Calculations with RPBE in SIESTA gave the density, minimum direct gap and formation energy of the 10 crystals that contain chlorine shown below.

| crystal | structure | density (g/cm³) | minimum direct gap (eV) | formation energy (eV/atom) |
|---|---|---|---|---|
| Cs2LiLaCl6 | Fm-3m | 3.1 | 4.4 | -2.394 |
| CaPdCl6 | R-3 | 2.9 | 1.0 | -1.242 |
| Cs2LaTlCl6 | Fm-3m | 3.3 | 4.0 | -2.226 |
| LiPdClO6 | P312 | 3.9 | 1.2 | 0.050 |
| Cs2NaLaCl6 | Fm-3m | 2.9 | 4.5 | -2.412 |
| LiNiClO6 | P312 | 3.5 | 1.1 | -0.077 |
| LiPtClO6 | P312 | 5.3 | 0.8 | -0.036 |
| Ba2Cl2O | Cmmm | 4.0 | 3.3 | -2.591 |
| BaPbCl2F2 | R-3m | 4.4 | 3.8 | -2.412 |
| Cs2LaAgCl6 | Fm-3m | 3.4 | 3.6 | -2.113 |

No crystal in the table exceeds the minimum direct gap of Cs2NaLaCl6, which is 4.5 eV. None falls below that of LiPtClO6, which is 0.8 eV. The formation energy and the minimum direct gap broadly move in opposite directions across the table.

The trend does not hold for Cs2LiLaCl6 against Ba2Cl2O. Although Cs2LiLaCl6 has a higher formation energy, -2.394 eV/atom compared with -2.591 eV/atom, its minimum direct gap of 4.4 eV is larger than the 3.3 eV of Ba2Cl2O. Replacing one element by the next member of its group does not shift the minimum direct gap consistently: LiNiClO6 1.1 eV, LiPdClO6 1.2 eV, LiPtClO6 0.8 eV.